# Comparing electron affinity and minimum direct gap across films with (11-20) faces that contain chlorine

We calculated the electron affinity and minimum direct gap of 15 films with (11-20) faces that contain chlorine with HSE06@PBE. The calculations were run in GPAW. The results are in the table. Before these calculations, the structures had been relaxed with a different method, PBEsol.

\begin{tabular}{lrrrr}
\hline
crystal & crystal structure & film & electron affinity (eV) & minimum direct gap (eV) \\
\hline
Cd4BiPCl2(11-20) & – & 9 Å, Bi at the surface & 3.78 & 1.352 \\
Cd4SbPCl2(11-20) & – & 9 Å, Sb at the surface & 3.97 & 1.461 \\
Cd2PCl(11-20) & – & 9 Å, P at the surface & 4.13 & 1.670 \\
LiInAsCl(11-20) & R3m & 6.3 Å & 3.74 & 1.799 \\
Li4NCl(11-20) & R-3m & 3.6 Å & 1.75 & 1.899 \\
Ca2NCl(11-20) & R-3m & 9.0 Å & 1.56 & 2.044 \\
Ca2SbCl(11-20) & P3m1 & 4.6 Å & 2.46 & 2.195 \\
Li3AgPCl(11-20) & R3m & 10.6 Å & 2.65 & 2.375 \\
Ag2BrCl(11-20) & R-3m & 3.9 Å & 4.06 & 2.953 \\
NaAgBrCl(11-20) & R3m & 8.1 Å & 2.89 & 3.755 \\
Li2HCl(11-20) & R-3m & 5.0 Å & 1.48 & 4.392 \\
Cs2BrCl(11-20) & R-3m & 7.5 Å & 1.26 & 4.862 \\
K2BrCl(11-20) & R-3m & 9.0 Å & 1.36 & 5.225 \\
NaLiCl2(11-20) & R-3m & 7.5 Å & 1.51 & 6.057 \\
Na3YCl6(11-20) & R-3 & 14.1 Å & 2.00 & 6.073 \\
\hline
\end{tabular}

In the table, the electron affinity ranges from 1.26 eV for Cs2BrCl(11-20) to 4.13 eV for Cd2PCl(11-20). So Cd2PCl(11-20) has the largest electron affinity and Cs2BrCl(11-20) the smallest electron affinity. The minimum direct gap and the electron affinity tend to move in opposite directions. A crystal with a larger minimum direct gap usually has a smaller electron affinity. Ag2BrCl(11-20) does not fit the trend when compared with Li4NCl(11-20). It has the larger minimum direct gap of the two (2.953 eV and 1.899 eV). However, its electron affinity is larger (4.06 eV and 1.75 eV). NaAgBrCl(11-20) and Ca2NCl(11-20) do not follow the trend either. The electron affinity of NaAgBrCl(11-20) (2.89 eV) is larger than the electron affinity of Ca2NCl(11-20) (1.56 eV). This is even though the minimum direct gap of NaAgBrCl(11-20) (3.755 eV) is larger than that of Ca2NCl(11-20) (2.044 eV). We split the table into two groups. The 3 crystals that contain cadmium have a mean electron affinity of 3.96 eV. The others average 2.23 eV.